For 12 films with (100) faces, we calculated work function and density of states near the Fermi level with vdW-DF2, using SIESTA. The results are given in the following table. Structural relaxation had been done separately, with PBEsol, prior to the calculations reported here.

| crystal | crystal structure | film | work function (eV) | DOS within 0.2 eV of the Fermi level (states/eV per atom) |
|---|---|---|---|---|
| Cu2Sb(100) | P4/nmm | 7.9 Å | 4.69 | 0.36 |
| VO2(100) | P4_2/mnm | 11.3 Å | 5.98 | 0.41 |
| CoCuGe2(100) | Pmn2_1 | 5.2 Å | 4.40 | 0.53 |
| TaMoC2(100) | Imm2 | 8.8 Å | 3.94 | 0.55 |
| WP2(100) | C2/m | 3.7 Å | 4.67 | 0.60 |
| LaCo2B2(100) | I4/mmm | 5.3 Å | 3.62 | 0.69 |
| Cu3Se2(100) | P-42_1m | 12.5 Å | 5.60 | 0.69 |
| Ti3AlSi2(100) | – | 10 Å, Al at the surface | 3.18 | 0.71 |
| Ti3BSe2(100) | – | 10 Å, B at the surface | 4.98 | 0.73 |
| Ti3Se2S(100) | – | 10 Å, S at the surface | 4.72 | 0.81 |
| ZrCo2Si2(100) | I4/mmm | 7.4 Å | 4.37 | 1.01 |
| Co4Ni(100) | C2/m | 10.6 Å | 4.49 | 1.11 |

In this table, the density of states near the Fermi level and the work function show no clear relation to each other. The largest work function in the table belongs to VO2(100), at 5.98 eV, and the smallest to Ti3AlSi2(100), at 3.18 eV.